## Mean nearest-neighbour distance, minimum optical phonon frequency and maximum zone-centre phonon frequency without LO shift across crystals that contain silicon, calculated values

This memo covers 11 crystals that contain silicon. For each one the table gives the mean nearest-neighbour distance, minimum optical phonon frequency and maximum zone-centre phonon frequency without LO shift, calculated with PET-OMat-S+D3(BJ) in UPET.

| crystal | structure | mean nearest-neighbour distance (Å) | min. optical phonon at Γ (cm⁻¹) | max. phonon at Γ, no LO shift (cm⁻¹) |
|---|---|---|---|---|
| VCoSi | half-Heusler | 2.322 | 313.62 | 373.87 |
| CrSi2 | P6_422 | 2.443 | 217.81 | 489.40 |
| HfPtSi | half-Heusler | 2.615 | 186.90 | 269.23 |
| HfSiC2 | R3m | 1.968 | 121.92 | 783.73 |
| ZrSiO4 | Cmmm | 1.855 | 121.46 | 835.69 |
| SiPbN2 | P3m1 | 1.889 | 121.27 | 918.75 |
| Zr3Si3N8 | R-3m | 1.975 | 119.77 | 876.82 |
| Hf3Si6Ge3N16 | P1 | 1.773 | 81.33 | 994.57 |
| SiGe5P8 | Cc | 2.296 | 54.32 | 514.88 |
| MnCdCu4Si2Se8 | Pm | 2.354 | 34.57 | 413.14 |
| SiSe2 | rutile | 2.408 | −112.12 | 390.35 |

Sorting the table by mean nearest-neighbour distance puts most crystals in roughly the reverse order by maximum zone-centre phonon frequency without LO shift, so a larger mean nearest-neighbour distance usually means a lower maximum zone-centre phonon frequency without LO shift. Not every crystal fits. Compared with VCoSi, CrSi2 has a larger mean nearest-neighbour distance (2.443 Å versus 2.322 Å) but a higher maximum zone-centre phonon frequency without LO shift (489.40 cm⁻¹ versus 373.87 cm⁻¹). HfPtSi has the largest mean nearest-neighbour distance in the table, at 2.615 Å, and Hf3Si6Ge3N16 the smallest mean nearest-neighbour distance, at 1.773 Å.

A negative value in this phonon table stands for an imaginary frequency. Where one appears, I take it to mean that the structure is not stable as given.